## Calculated net spin moments per atom of crystals of space group P4mm that contain platinum

I calculated the net spin moments per atom for 8 crystals of space group P4mm that contain platinum with SCAN, using VASP, and list the results below. Before these calculations, I relaxed all structures with PBE. The mean atomic mass column comes from the formula alone, not from the calculations.

\begin{tabular}{lrr}
\hline
crystal & mean atomic mass (u) & net moment per atom (μB) \\
\hline
Fe2Co2NiPt & 80.55 & 1.8 \\
Co2NiCu4Pt & 78.23 & 0.6 \\
MnCoNiPt & 91.91 & 1.7 \\
CoNiCuPt & 94.06 & 0.7 \\
AlCoAgPt & 97.22 & 0.4 \\
CoNiPdPt & 104.78 & 0.9 \\
Al4CoNi2Pt & 59.92 & 0.1 \\
CoCu2Pt & 95.28 & 0.5 \\
\hline
\end{tabular}

For these crystals, mean atomic mass and net spin moment per atom appear unrelated. Fe2Co2NiPt has the largest net spin moment per atom in the table, at 1.8 μB, and Al4CoNi2Pt the smallest, at 0.1 μB.